Crystals of space group P3m1: minimum optical phonon frequency and maximum zone-centre phonon frequency without LO shift

Below are the minimum optical phonon frequency and maximum zone-centre phonon frequency without LO shift of 11 crystals of space group P3m1. None of these values is measured: each was calculated with SevenNet-0, using SevenNet.

| crystal | min. optical phonon at Γ (cm⁻¹) | max. phonon at Γ, no LO shift (cm⁻¹) |
|---|---|---|
| ZrSi3C4 | 82 | 857.31 |
| Ga2CO | 92 | 718.03 |
| Mg4GeSnO8 | 73 | 708.61 |
| MgHgNF | -63 | 544.85 |
| TiNb2Co8W | 59 | 341.37 |
| V2AlCu | 54 | 301.38 |
| MnCdS2 | 54 | 276.66 |
| MnCdSe2 | 45 | 208.88 |
| MnCdTe2 | 30 | 164.87 |
| Pb6TeSe5 | 15 | 130.92 |
| Hg2AsBr | -71 | 127.56 |

The minimum optical phonon frequency ranges from -71 cm⁻¹ for Hg2AsBr to 92 cm⁻¹ for Ga2CO. If the crystals are compared in pairs, the one with the higher minimum optical phonon frequency usually also has the higher maximum zone-centre phonon frequency without LO shift. Compare MnCdS2 with MgHgNF: MnCdS2 has the higher minimum optical phonon frequency (54 cm⁻¹ against -63 cm⁻¹) but the lower maximum zone-centre phonon frequency without LO shift (276.66 cm⁻¹ against 544.85 cm⁻¹).

Look down the phonon frequencies in the table above. A negative number there stands for an imaginary frequency, and this tells us that the structure is unstable in this form. Some of the crystals considered here are hypothetical, and calculations of this sort do not reveal which of them could be made.